We report the gap between filled and empty levels and maximum atomic spin moment of 17 point defects in crystals that contain arsenic. All values were obtained from PBE0 calculations performed with VASP 6.6.1. All calculations were performed on structures previously relaxed at the PBE level.

<table>
<tr><th>crystal</th><th>crystal structure</th><th>defect</th><th>gap between filled and empty levels (eV)</th><th>max. spin moment of an atom (μB)</th></tr>
<tr><td>Al5As3P2</td><td>R3m</td><td>Al-on-P antisite (site 2 of 2), cell of 70 atoms</td><td>1.27</td><td>0.2</td></tr>
<tr><td>AlIn2As2P</td><td>Cm</td><td>Al-on-P antisite, cell of 36 atoms</td><td>1.23</td><td>0.2</td></tr>
<tr><td>In2SbAs</td><td>P-4m2</td><td>As interstitial, cell of 33 atoms</td><td>1.10</td><td>0.1</td></tr>
<tr><td>AlGaSbAs</td><td>R3m</td><td>As-on-Ga antisite, +0.8% biaxial strain in the (0001) plane, cell of 28 atoms</td><td>1.08</td><td>0.0</td></tr>
<tr><td>CsY2AsC</td><td>P4mm</td><td>8.33% Ca, +1% biaxial strain in the (001) plane</td><td>1.06</td><td>0.1</td></tr>
<tr><td>AlGa5As6</td><td>Cm</td><td>Al-on-As antisite (site 2 of 4), cell of 36 atoms</td><td>0.91</td><td>0.1</td></tr>
<tr><td>AlAs</td><td>zinc blende</td><td>Al-on-As antisite, cell of 54 atoms</td><td>0.90</td><td>0.2</td></tr>
<tr><td>AlGa2In3As3P3</td><td>P31m</td><td>In-on-P antisite, cell of 36 atoms</td><td>0.87</td><td>0.2</td></tr>
<tr><td>Ga2AsP</td><td>P3m1</td><td>Sn-doped, cell of 36 atoms</td><td>0.65</td><td>0.1</td></tr>
<tr><td>AlInAsP</td><td>P3m1</td><td>S-doped, cell of 36 atoms</td><td>0.48</td><td>0.0</td></tr>
<tr><td>CdHgAsI</td><td>R3m</td><td>Hg vacancy, cell of 27 atoms</td><td>0.33</td><td>0.5</td></tr>
<tr><td>Al3SbAs2</td><td>P3m1</td><td>Sb vacancy (site 2 of 2), cell of 35 atoms</td><td>0.23</td><td>0.1</td></tr>
<tr><td>B2SbAs</td><td>R3m</td><td>As vacancy, cell of 27 atoms</td><td>0.00</td><td>0.2</td></tr>
<tr><td>Li3As</td><td>P6/mmm</td><td>Li vacancy (2-fold site), cell of 31 atoms</td><td>0.00</td><td>0.1</td></tr>
<tr><td>Al4InAs2P3</td><td>R3m</td><td>Ge-doped, cell of 30 atoms</td><td>0.00</td><td>0.2</td></tr>
<tr><td>Al7InAs2P6</td><td>C2</td><td>middle pair of Ge dopants, cell of 32 atoms</td><td>0.00</td><td>0.0</td></tr>
<tr><td>Al2AsP</td><td>P-4m2</td><td>12.5% Ge</td><td>0.00</td><td>0.2</td></tr>
</table>

Within this table, no clear relation between the gap between filled and empty levels and the maximum atomic spin moment is apparent.